The table lists 12 films with (001) faces with their mean nearest-neighbour distance, surface energy and density of states near the Fermi level. All values were calculated with LDA in GPAW 26.7.0.

| crystal | crystal structure | film | mean nearest-neighbour distance (Å) | surface energy (J/m²) | DOS within 0.2 eV of the Fermi level (states/eV per atom) |
|---|---|---|---|---|---|
| AlRu(001) | P2_13 | 4.8 Å | 2.446 | 2.3 | 1.3 |
| Co2C(001) | Pnnm | 5.7 Å | 1.821 | 3.4 | 1.5 |
| Pt(001) | fcc | 11.7 Å | 2.723 | 2.4 | 1.8 |
| HfGe2(001) | Cmcm | 7.4 Å | 2.601 | 1.5 | 0.3 |
| ScSb(001) | rock salt | 11.5 Å | 2.834 | 0.7 | 0.2 |
| LiZn(001) | Fd-3m | 5.9 Å | 2.543 | 1.1 | 0.4 |
| PtGe(001) | Pnma | 9.1 Å | 2.466 | 1.5 | 0.4 |
| WSiGe(001) | Cmcm | 6.9 Å | 2.521 | 2.2 | 0.7 |
| Nb(001) | bcc | 19.6 Å | 2.767 | 2.7 | 1.3 |
| TiVSi4(001) | P2/c | 11.5 Å | 2.432 | 2.3 | 0.5 |
| Ru(001) | fcc | 5.6 Å | 2.594 | 3.7 | 1.6 |
| CuS2(001) | Pa-3 | 11.5 Å | 2.139 | 0.4 | 0.4 |

The density of states near the Fermi level and the surface energy tend to rise together. A higher density of states near the Fermi level usually comes with a higher surface energy. Pt(001) and Co2C(001) go against this. Pt(001) has a higher density of states near the Fermi level (1.8 states/eV per atom against 1.5 states/eV per atom), yet its surface energy is lower (2.4 J/m² against 3.4 J/m²). The surface energy is highest for Ru(001) (3.7 J/m²) and lowest for CuS2(001) (0.4 J/m²).